This table covers 13 films that contain strontium. For each, it gives the ionisation energy, mean nearest-neighbour distance and minimum direct gap. We calculated them with HSE06 in the unnamed plane-wave code.

```
crystal            crystal structure    film  ionisation energy (eV)  mean nearest-neighbour distance (Å)  minimum direct gap (eV)
Sr2NF(001)                     Fd-3m   7.9 Å                    2.91                                2.546                    1.584
SrGeF6(110)                    Fm-3m   8.9 Å                    9.35                                1.868                    6.742
SrZnO2(010)                     Pnma   6.6 Å                    5.84                                2.050                    3.142
SrS3(010)                       Aea2   4.0 Å                    5.24                                2.304                    2.576
Sr2TiO4(100)                  I4/mmm   3.9 Å                    5.02                                2.037                    4.119
SrCa4O5(010)                    C2/m   6.8 Å                    4.38                                2.240                    3.273
Sr3Al2O6(101)                 I4/mmm   3.7 Å                    5.81                                1.987                    4.231
Sr2ScBiO6(11-20)                 R-3   8.7 Å                    6.84                                2.096                    2.756
Sr2ZnCu2S2O2(100)             I4/mmm   6.0 Å                    4.46                                2.245                    1.608
SrCu2SiS4(100)                 I-42m  15.3 Å                    5.58                                2.284                    2.526
Sr3SiO(100)                     Pnma   3.5 Å                    2.65                                2.569                    0.443
SrNiO3(10-10)                 P6_3mc  18.5 Å                    5.46                                1.991                    3.333
SrN6(010)                       Fddd  11.5 Å                    6.37                                1.374                    4.937
```

The mean nearest-neighbour distance tends to fall as the minimum direct gap rises. When the minimum direct gap is larger, the mean nearest-neighbour distance is mostly smaller. SrS3(010) and Sr2ZnCu2S2O2(100) break the pattern. The minimum direct gap is 2.576 eV for SrS3(010) and 1.608 eV for Sr2ZnCu2S2O2(100). The mean nearest-neighbour distance is 2.304 Å for SrS3(010) and 2.245 Å for Sr2ZnCu2S2O2(100), so that of SrS3(010) is larger.